For this sheet I ran MS2 calculations in VASP on 10 crystals that contain manganese. The table gives the resulting net spin moments per atom. The geometries come from a prior relaxation with PBEsol. I obtained the mean atomic mass from the formula of each crystal, not from the calculations.

| crystal | structure | mean atomic mass (u) | net moment per atom (μB) |
|---|---|---|---|
| VMnAs | P4/nmm | 60.3 | 0.99 |
| MnNi6Pt5 | P4/mmm | 115.2 | 0.88 |
| CaMn4O8 | R-3m | 29.8 | 0.77 |
| MnBiSeS | P3m1 | 93.7 | 0.82 |
| MnGe3S4 | Pmmm | 50.1 | 0.62 |
| MnFePt6 | P4/mmm | 160.2 | 1.12 |
| VMnP2Br2 | Pm | 54.6 | 0.52 |
| MnCoPb | half-Heusler | 107.0 | 1.92 |
| NaMnH3 | cubic perovskite | 16.2 | 0.00 |
| MnFeNiPt | Pmmm | 91.1 | 0.00 |

Crystals with a larger net spin moment per atom mostly have a higher mean atomic mass as well. One counterexample is CaMn4O8 compared with MnFeNiPt. Its net spin moment per atom is larger (0.77 μB versus 0.00 μB), while its mean atomic mass is lower (29.8 u versus 91.1 u).